Crystals that contain tungsten and their calculated density and volume per atom

The table below lists the density and volume per atom of 15 crystals that contain tungsten, calculated with PBEsol in the unnamed code.

```json
[
  {"crystal": "Ru3W", "structure": "P6_3/mmc", "density (g/cm³)": 14.6, "volume per atom (Å³)": 13.88},
  {"crystal": "WS2", "structure": "R3m", "density (g/cm³)": 7.5, "volume per atom (Å³)": 18.23},
  {"crystal": "CoW3", "structure": "P4/mmm", "density (g/cm³)": 17.6, "volume per atom (Å³)": 14.36},
  {"crystal": "VWC2", "structure": "R-3m", "density (g/cm³)": 11.3, "volume per atom (Å³)": 9.53},
  {"crystal": "WF2", "structure": "rutile", "density (g/cm³)": 9.5, "volume per atom (Å³)": 12.95},
  {"crystal": "WSe2", "structure": "CdI2 type", "density (g/cm³)": 9.2, "volume per atom (Å³)": 20.56},
  {"crystal": "W3Si2", "structure": "P4/mbm", "density (g/cm³)": 14.2, "volume per atom (Å³)": 14.19},
  {"crystal": "WSe", "structure": "NiAs type", "density (g/cm³)": 13.7, "volume per atom (Å³)": 15.93},
  {"crystal": "WS2", "structure": "I-4m2", "density (g/cm³)": 8.5, "volume per atom (Å³)": 16.08},
  {"crystal": "CsLiWO4", "structure": "I-4", "density (g/cm³)": 4.5, "volume per atom (Å³)": 20.29},
  {"crystal": "WP2", "structure": "C2/m", "density (g/cm³)": 9.4, "volume per atom (Å³)": 14.42},
  {"crystal": "WC", "structure": "rock salt", "density (g/cm³)": 15.8, "volume per atom (Å³)": 10.26},
  {"crystal": "WS2", "structure": "2H-MoS2 type", "density (g/cm³)": 8.3, "volume per atom (Å³)": 16.49},
  {"crystal": "Hf3Al3W2Mo2N10", "structure": "P1", "density (g/cm³)": 10.9, "volume per atom (Å³)": 9.98},
  {"crystal": "W4Si7", "structure": "Cmc2_1", "density (g/cm³)": 9.9, "volume per atom (Å³)": 14.26}
]
```

On the whole, the volume per atom is smaller where the density is higher. The tendency does not hold for CoW3 and Hf3Al3W2Mo2N10. The density is 17.6 g/cm³ for CoW3 and 10.9 g/cm³ for Hf3Al3W2Mo2N10, but the volume per atom of CoW3, 14.36 Å³, is larger than the 9.98 Å³ of Hf3Al3W2Mo2N10. Despite occupying more volume per atom, CoW3 is denser than Hf3Al3W2Mo2N10. Density being the ratio of mean atomic mass to volume per atom, the explanation lies in the masses: the atoms of CoW3 average 152.6 u, while those of Hf3Al3W2Mo2N10 average 65.8 u. The density ranges from 4.5 g/cm³ for CsLiWO4 to 17.6 g/cm³ for CoW3.